## Calculated band gap and volume per atom of crystals of space group I-42m

Below are band gap and volume per atom for 9 crystals of space group I-42m. These are calculated values, obtained with PBE in the unnamed plane-wave code. The mean atomic mass is not a calculated result. It follows from the formula.

| crystal | band gap (eV) | mean atomic mass (u) | volume per atom (Å³) |
|---|---|---|---|
| Be3CdS4 | 3.2 | 33 | 16.9 |
| Be3CdSe4 | 2.6 | 57 | 20.0 |
| Be3CdTe4 | 2.1 | 81 | 25.6 |
| GaAl3As4 | 1.3 | 56 | 23.6 |
| Zn4Se3S | 1.3 | 66 | 22.7 |
| Al3InAs4 | 1.1 | 62 | 24.8 |
| Ga3InAs4 | 0.0 | 78 | 25.1 |
| Rb2Tl4HgSn | 0.0 | 163 | 37.6 |
| CdSnBi2Te4 | 0.0 | 145 | 30.6 |

Consider Be3CdS4 3.2 eV, Be3CdSe4 2.6 eV, Be3CdTe4 2.1 eV. Only one element differs, moving down a group, and the band gap falls throughout. A larger volume per atom tends to go with a smaller band gap. This is a tendency, not a strict rule.

Be3CdTe4 and Al3InAs4 go against this tendency. Be3CdTe4 has the larger volume per atom of the two (25.6 Å³ against 24.8 Å³). Yet its band gap is larger: 2.1 eV against 1.1 eV. Splitting the table, the 3 crystals that contain beryllium average 2.6 eV in band gap. The others average 0.6 eV. Be3CdTe4 and Ga3InAs4 are close in volume per atom (25.6 Å³, 25.1 Å³) but not in band gap (2.1 eV, 0.0 eV).